# Computed change in volume per atom and substitution energy for nickel-doped crystals

The table lists the calculated change in volume per atom and substitution energy of 11 nickel-doped crystals, obtained at the LDA level with VASP 6.6.1.

```
crystal,crystal structure,defect,change in volume (%),substitution energy (eV)
BaZrO3,cubic perovskite,"Ni-doped, cell of 35 atoms",-3.9,9.242
LiAgCl2,I4_1/amd,"Ni-doped, cell of 32 atoms",-1.7,1.141
LiAg7,Fm-3m,"Ni-doped, cell of 32 atoms",-1.4,0.605
PtSn2,fluorite,"Ni-doped, cell of 24 atoms",-1.4,0.851
Mg2PtSi,P6_3/mmc,"Ni-doped, cell of 32 atoms",-1.0,1.400
Al2Cu,I4/mcm,"Ni-doped, cell of 24 atoms",-0.8,-0.969
Ta2Si,I4/mcm,"Ni-doped, cell of 24 atoms",-0.5,0.339
Sr2CuO4,I4/mmm,"Ni-doped, cell of 35 atoms",-0.4,-1.028
AlCu3,Fm-3m,"Ni-doped, cell of 32 atoms",-0.4,-0.524
Co2Pd,CdI2 type,"Ni-doped, cell of 27 atoms",0.0,-0.045
CoSi2,fluorite,"Ni-doped, cell of 24 atoms",0.2,0.114
```

Broadly, the crystals with the higher substitution energies were those with the smaller changes in volume per atom. A counterexample came from Ni-doped CoSi2 and Ni-doped Al2Cu: with 0.114 eV the substitution energy of Ni-doped CoSi2 was higher than the -0.969 eV of Ni-doped Al2Cu, but its change in volume per atom of 0.2 % was larger than -0.8 %. The 3 crystals that contain copper had a mean substitution energy of -0.840 eV, the rest one of 1.706 eV.